The density and volume per atom shown here for 7 crystals of the CsCl type that contain silver come from PBE calculations run in the unnamed plane-wave code. The mean atomic mass column comes straight from the chemical formula, not from the calculations.

| crystal | density (g/cm³) | volume per atom (Å³) | mean atomic mass (u) |
|---|---|---|---|
| CaAg | 4.8 | 25.764 | 73.97 |
| AgW | 14.6 | 16.642 | 145.86 |
| AgRe | 15.4 | 15.864 | 147.04 |
| MgAg | 5.9 | 18.568 | 66.09 |
| ScAg | 6.2 | 20.302 | 76.41 |
| LiAg | 5.9 | 16.047 | 57.41 |
| AgMo | 10.1 | 16.711 | 101.91 |

There is a general tendency here: the density is mostly higher where the mean atomic mass is higher. CaAg doesn't follow this tendency: its mean atomic mass is higher than that of LiAg (73.97 u against 57.41 u), yet its density is lower (4.8 g/cm³ against 5.9 g/cm³). Although its atoms are heavier, CaAg is less dense than LiAg. This comes down to volume per atom, which is 25.764 Å³ for CaAg and 16.047 Å³ for LiAg. Density is mean atomic mass over volume per atom, and here the difference in volume outweighs the difference in mass. The highest density in the table belongs to AgRe, at 15.4 g/cm³, and the lowest density belongs to CaAg, at 4.8 g/cm³.